Computed surface energy and ionisation energy for films that contain oxygen

All surface energy and ionisation energy values for the 16 films that contain oxygen below were calculated in VASP 6.6.1 at the PBEsol level.

```
crystal          crystal structure    film  surface energy (J/m²)  ionisation energy (eV)
MgZn3O4(010)                  Amm2   7.8 Å                  2.800                   5.939
AlCoO3(10-11)                  R-3   7.9 Å                  2.651                   5.824
LiNbO2(11-20)             P6_3/mmc   7.2 Å                  2.441                   3.043
ZnCdO2(010)                 Pmn2_1   6.1 Å                  2.111                   5.708
NbAlO4(010)                   Pnc2  11.5 Å                  1.899                   7.272
Zn2AgBO4(100)                I-42m  11.8 Å                  1.446                   6.518
NiWO4(001)                    P2/c   7.4 Å                  1.413                   6.320
ScGaO3(11-20)                  R3c   5.2 Å                  1.300                   6.597
InGaZnO4(11-20)                R3m   5.0 Å                  1.231                   5.853
TiCrO4(100)                 Pmn2_1   8.7 Å                  1.131                   5.372
SrCaO2(11-20)                P-6m2   6.8 Å                  1.047                   2.215
NbCoO4(110)                   C2/m   7.2 Å                  0.954                   5.835
SnSO(001)                    P2_13  11.5 Å                  0.729                   6.253
Nb2O5(010)                    Pmmn  19.3 Å                  0.710                   5.801
TiGeO4(100)                  I-4m2   3.7 Å                  0.659                   8.181
LaYV2O8(100)                 I-4m2  10.9 Å                  0.482                   7.098
```

No evident connection between the surface energy and the ionisation energy emerges from these data. The surface energy ranges from 0.482 J/m² for LaYV2O8(100) up to 2.800 J/m² for MgZn3O4(010).